### Crystals of three elements compared by effective electron mass, effective hole mass and band gap

I ran revTPSS calculations in VASP for 13 crystals of three elements, and the table collects the resulting effective electron mass, effective hole mass and band gap. All structures were first relaxed with PBE, and the calculations start from those. I include the mean atomic mass for reference. It depends only on the formula.

| crystal | structure | electron mass (mₑ) | hole mass (mₑ) | mean atomic mass (u) | band gap (eV) |
|---|---|---|---|---|---|
| B3P2N | P3m1 | 0.408 | 0.4 | 18 | 0.354 |
| MgTiO3 | C2/m | 2.987 | 2.6 | 24 | 2.842 |
| Mg3Sc2N4 | C2/c | 0.323 | 0.5 | 24 | 1.713 |
| Si3SnO8 | Cmmm | 0.324 | 1.4 | 28 | 3.231 |
| Mg3Ga2N4 | C2/c | 0.160 | 0.3 | 30 | 1.332 |
| B3SbP2 | Cc | 0.285 | 0.3 | 36 | 0.795 |
| LaCrO3 | cubic perovskite | 0.638 | 1.8 | 48 | 0.678 |
| Rb4SeS4 | P-43m | 1.792 | 6.2 | 61 | 1.484 |
| GePbCl4 | Pmn2_1 | 0.740 | 2.3 | 70 | 2.977 |
| Ga2CdSe4 | I-4 | 0.146 | 0.3 | 81 | 1.497 |
| K2AgBi | Cmcm | 0.168 | 1.2 | 99 | 0.787 |
| Cs2TeSe2 | Cmc2_1 | 0.498 | 1.7 | 110 | 0.938 |
| Ba4TeSe3 | Pm-3m | 0.398 | 0.5 | 114 | 1.949 |

The 3 crystals that contain nitrogen have a mean effective hole mass of 0.4 mₑ, the others one of 1.8 mₑ. I see a general tendency for the effective electron mass to be larger when the effective hole mass is larger. It is a tendency, not a law. The tendency does not hold for K2AgBi compared with B3P2N. Although the effective hole mass of K2AgBi is larger (1.2 mₑ against 0.4 mₑ), its effective electron mass, 0.168 mₑ, is smaller than the 0.408 mₑ of B3P2N.